### Results for crystals of space group P-6m2: elastic constant C13 and bulk modulus

The calculations used GFN1-xTB as implemented in tblite 0.8.0. They were carried out for 13 crystals of space group P-6m2. The table gives the resulting elastic constant C13 and bulk modulus.

```
crystal   C13 (GPa)  bulk modulus (GPa)
Ti3SeS2       73.07                  82
NbW2MoS8      14.12                  58
TaMo3S8       12.66                  56
TaW3S8        14.31                  62
ZrWSe4        15.44                  50
WMoSe4         9.85                  49
NbWMo2S8      13.09                  56
HfW3S8        15.25                  58
TaW2MoS8      13.81                  60
TaWMo2S8      13.18                  58
WSeS          12.09                  59
NbW3S8        14.64                  60
AlB5P6         6.51                  62
```

Sorting the crystals by elastic constant C13 does not put them in any clear order of bulk modulus.